**Computed minimum optical phonon frequency and shear modulus of crystals that contain germanium**

This data set lists the minimum optical phonon frequency and shear modulus of 6 crystals that contain germanium, all calculated with r2SCAN in the unnamed code.

| crystal | min. optical phonon at Γ (cm⁻¹) | shear modulus (GPa) |
|---|---|---|
| HfGeO4 (P2_1/c) | 61.73 | 120 |
| TiTaGe2 (P4/mmm) | 71.40 | 62 |
| HfNbGe2 (P4/mmm) | 76.97 | 61 |
| ZnNi2Ge (Heusler) | 147.80 | 41 |
| SiGe (NiAs type) | 100.48 | 33 |
| LaMg2Ge2 (P-3m1) | 107.49 | 29 |

There is a tendency, with some exceptions, for the shear modulus to be lower in crystals where the minimum optical phonon frequency is higher. Not every pair follows the trend. ZnNi2Ge, whose minimum optical phonon frequency is higher than that of SiGe (147.80 cm⁻¹ versus 100.48 cm⁻¹), has a shear modulus of 41 GPa, which is higher than the 33 GPa found for SiGe. Of all crystals in the table, ZnNi2Ge has the highest minimum optical phonon frequency (147.80 cm⁻¹) and HfGeO4 the lowest (61.73 cm⁻¹).